### Values of band gap and lattice parameter c in crystals of space group Pnma that contain bromine

The following table gives calculated band gap and lattice parameter c for 6 crystals of space group Pnma that contain bromine. The calculations used PBE+D3(BJ) as implemented in VASP 6.6.1.

```
crystal  band gap (eV)    c (Å)
SbBrO             2.24   9.2711
SbSBr             1.62   9.7243
BiSBr             1.90   9.7305
InSeBr            1.13   9.7967
SbSeBr            1.20  10.2266
BiSeBr            1.50  10.3815
```

A larger band gap tends to go with a smaller lattice parameter c, although not in every case. Take BiSeBr and InSeBr. The band gap of BiSeBr is larger, 1.50 eV against 1.13 eV, but its lattice parameter c, 10.3815 Å, is larger than that of InSeBr, 9.7967 Å.